Here we compare band gap on the k-point mesh and net spin moment per atom for 7 crystals of three elements. The values come from calculations with r2SCAN, run in VASP. Before these calculations, the crystal structures had been relaxed with another method, PBE+U. Gaps under 0.1 eV are given as zero. One column is different. The mean atomic mass comes from the formula, not from the calculations.

| crystal | structure | gap on the k-point mesh (eV) | mean atomic mass (u) | net moment per atom (μB) |
|---|---|---|---|---|
| Fe6Pb4O13 | Fmm2 | 1.66 | 60 | 0.000 |
| Ba2MnO3 | C2/c | 2.44 | 63 | 0.000 |
| V2SbO6 | P4_2nm | 0.00 | 36 | 0.334 |
| CsV2F7 | C2/c | 0.71 | 37 | 0.400 |
| CrNi5O8 | R-3m | 0.00 | 34 | 0.913 |
| Cr6WO12 | R-3 | 0.66 | 36 | 0.947 |
| Mn4CdO8 | R-3m | 0.00 | 35 | 1.077 |

In most cases, the mean atomic mass is lower when the net spin moment per atom is larger. This is a tendency, not a law. CsV2F7 goes against this. Its net spin moment per atom is larger than that of V2SbO6, 0.400 μB against 0.334 μB. Yet its mean atomic mass is higher: 37 u against 36 u.